**Point defects in crystals that contain antimony, calculated maximum shift of a host atom, outward shift of the neighbours and defect formation energy**

For 12 point defects in crystals that contain antimony, the maximum shift of a host atom, outward shift of the neighbours and defect formation energy were calculated with rVV10 using the unnamed plane-wave code. The results are given below.

\begin{tabular}{lrrrrr}
\hline
crystal & crystal structure & defect & max. shift of a host atom (Å) & mean outward shift of neighbours (Å) & defect formation energy (eV) \\
\hline
Ge2Sb4Te7Se & Cm & Te vacancy (site 5 of 7), cell of 27 atoms & 0.28 & -0.14 & 1.407 \\
GeBi2Sb2Te7 & P3m1 & Sb-on-Te antisite (site 5 of 7), cell of 36 atoms & 0.13 & -0.08 & 1.020 \\
GeSb4Te7 & P-3m1 & Ge-on-Sb antisite (site 1 of 2), cell of 36 atoms & 0.09 & -0.06 & 0.311 \\
In3GeSbSe7 & P3m1 & Se vacancy (site 4 of 7), cell of 35 atoms & 0.24 & 0.24 & 1.744 \\
GaAuSb2Te5 & P3m1 & Ga vacancy, cell of 35 atoms & 0.32 & 0.00 & 0.939 \\
GeSb2Se4 & R3m & Se vacancy (site 1 of 4), cell of 27 atoms & 0.41 & 0.20 & 1.988 \\
GeSb2Te2Se2 & – & Se vacancy (next to 3 Sb), sheet, cell of 27 atoms & 0.19 & -0.07 & 1.623 \\
GeBiSb3Te7 & P3m1 & Bi-on-Te antisite (site 6 of 7), cell of 36 atoms & 0.06 & -0.03 & 1.095 \\
SbAsSe3 & Pnma & As vacancy, cell of 39 atoms & 0.55 & -0.15 & 1.925 \\
InGe2SbTe5 & P3m1 & Sb-on-Te antisite (site 5 of 5), cell of 36 atoms & 0.12 & -0.06 & 0.634 \\
Ge2SnSb6Te9S3 & Cm & Te vacancy (site 6 of 6), cell of 41 atoms & 0.41 & -0.22 & 1.687 \\
GeBiSbTe4 & R3m & Te-on-Bi antisite, cell of 28 atoms & 0.15 & 0.00 & 1.126 \\
\hline
\end{tabular}

- The defect formation energy ranges from 0.311 eV for the Ge-on-Sb antisite in GeSb4Te7 to 1.988 eV for the Se vacancy in GeSb2Se4.
- The defect formation energy is mostly higher where the maximum shift of a host atom is larger, though not in every case.
- The Ga vacancy in GaAuSb2Te5 and the Se vacancy in GeSb2Te2Se2 run against this tendency: the Ga vacancy in GaAuSb2Te5 has the larger maximum shift of a host atom (0.32 Å against 0.19 Å), yet its defect formation energy is lower (0.939 eV against 1.623 eV).
- For the 9 crystals that contain tellurium, the mean defect formation energy is 1.094 eV. For the remaining crystals it is 1.886 eV.

The defect energies refer to neutral defects and to exchange of atoms with the pure elements.